Films that contain cadmium: mean nearest-neighbour distance, work function and surface energy

We calculated the mean nearest-neighbour distance, work function and surface energy of 8 films that contain cadmium with PBEsol, using the unnamed plane-wave code, and the results are listed below.

| crystal | crystal structure | film | mean nearest-neighbour distance (Å) | work function (eV) | surface energy (J/m²) |
|---|---|---|---|---|---|
| CdCN2(10-10) | R-3m | 5.1 Å | 1.45 | 4.71 | 0.95 |
| MgCdO2(10-10) | R-3m | 4.5 Å | 2.00 | 4.69 | 1.58 |
| CdSiBi2(110) | I-42d | 6.9 Å | 2.71 | 4.35 | 0.38 |
| RbCd4As3(11-20) | R-3m | 6.7 Å | 2.76 | 4.25 | 0.46 |
| CdSe(110) | rock salt | 6.0 Å | 2.76 | 4.91 | 0.68 |
| NbCd3(111) | Cu3Au type | 9.8 Å | 2.86 | 4.17 | 1.50 |
| HfCd(110) | P4/nmm | 8.6 Å | 2.97 | 3.82 | 1.58 |
| GdCd(110) | CsCl type | 5.3 Å | 3.14 | 3.41 | 1.02 |

CdSe(110) comes out on top in work function, at 4.91 eV, while GdCd(110) sits at the bottom with 3.41 eV. Crystals with a larger mean nearest-neighbour distance tend to have a smaller work function, though not in every case. An example that breaks the pattern: CdSe(110) (mean nearest-neighbour distance 2.76 Å, work function 4.91 eV) and MgCdO2(10-10) (mean nearest-neighbour distance 2.00 Å, work function 4.69 eV). Although the mean nearest-neighbour distance of CdSe(110) is larger, its work function is larger.